For 11 crystals of space group R3m that contain aluminium, the band gaps were calculated with PBE+D3, using CP2K 2026.2. The results are collected in the table that follows. The geometries were not optimised in these calculations but taken from an earlier relaxation with PBE. The mean atomic mass is included for reference. It depends only on the formula and not on any calculation. It should be kept in mind that such calculations say nothing about whether every one of these crystals can be synthesised. Some are known only as theoretical structures.

```
crystal	mean atomic mass (u)	band gap (eV)
Al3Ga4P7	41.2	1.6
Al5As4P	46.6	1.6
AlGa6Sb7	92.7	0.0
Ba4SrAl9	62.8	0.0
Al4GaP5	33.3	1.6
GaAlAs2	61.6	0.6
ZnAlInO4	38.7	1.7
Ba3Sr2Al9	59.3	0.0
Al3Ga2As2P3	46.3	1.2
InAlSb2	96.3	0.2
Al2Ga3As3P2	55.0	0.9
```

Where the mean atomic mass is higher, the band gap is generally smaller. The trend fails for InAlSb2 against Ba4SrAl9: InAlSb2 leads in mean atomic mass (96.3 u against 62.8 u), but its band gap is larger (0.2 eV against 0.0 eV). The 5 crystals that contain phosphorus have a mean band gap of 1.4 eV, the others one of 0.4 eV.